### Table of crystals of space group Pmmm with their computed density and lattice parameter a

What you see in the table are the density and lattice parameter a of 6 crystals of space group Pmmm, calculated with HISS using the unnamed plane-wave code. The column with the mean atomic mass needs no calculation at all. You can read it off the formula.

```
crystal	density (g/cm³)	a (Å)	mean atomic mass (u)
Pb2TeSe	8.13	4.463	155.2
Pb6Te3SeS2	7.94	4.409	147.4
NiAuPd4Sn2	12.16	3.882	114.8
CoNiPd4Sn2	10.71	3.880	97.6
NiAgPd4Sn2	10.95	3.852	103.7
CoCuAgSn	9.82	3.468	87.3
```

As a rough pattern, crystals with a larger lattice parameter a also tend to have a higher mean atomic mass, though not every pair follows it. CoNiPd4Sn2 and NiAgPd4Sn2 go against the trend. CoNiPd4Sn2 has the larger lattice parameter a of the two (3.880 Å versus 3.852 Å), but its mean atomic mass of 97.6 u is lower than the 103.7 u we get for NiAgPd4Sn2.